**The formation energy and mean nearest-neighbour distance of crystals that contain aluminium**

The table lists 11 crystals that contain aluminium with their formation energy and mean nearest-neighbour distance. All values were calculated with SevenNet-0 in SevenNet.

| crystal | structure | formation energy (eV/atom) | mean nearest-neighbour distance (Å) |
|---|---|---|---|
| AlSn | R-3m | 0.1393 | 3.076 |
| Al5Ni | Cmmm | -0.1389 | 2.696 |
| Al4BAs5 | Imm2 | -0.3002 | 2.331 |
| AlIn2AsP2 | P3m1 | -0.3274 | 2.492 |
| AlIn2P3 | I-4m2 | -0.3506 | 2.487 |
| Al4SbAs3 | P-43m | -0.4052 | 2.515 |
| Al3InP4 | P-43m | -0.5369 | 2.415 |
| Ti4Al2CN | P-3m1 | -1.0011 | 2.286 |
| Sc2Al2InN5 | Imm2 | -1.1155 | 2.126 |
| GaAl3N4 | Cc | -1.2248 | 1.907 |
| Na2AlGaO4 | Pc | -2.2635 | 1.939 |

The mean nearest-neighbour distance and the formation energy tend to rise together. A larger mean nearest-neighbour distance usually comes with a higher formation energy. Compare Al4SbAs3 with Al4BAs5. The mean nearest-neighbour distance is 2.515 Å for Al4SbAs3 and 2.331 Å for Al4BAs5. The formation energy is -0.4052 eV/atom for Al4SbAs3 and -0.3002 eV/atom for Al4BAs5, so it is lower for the crystal with the larger mean nearest-neighbour distance.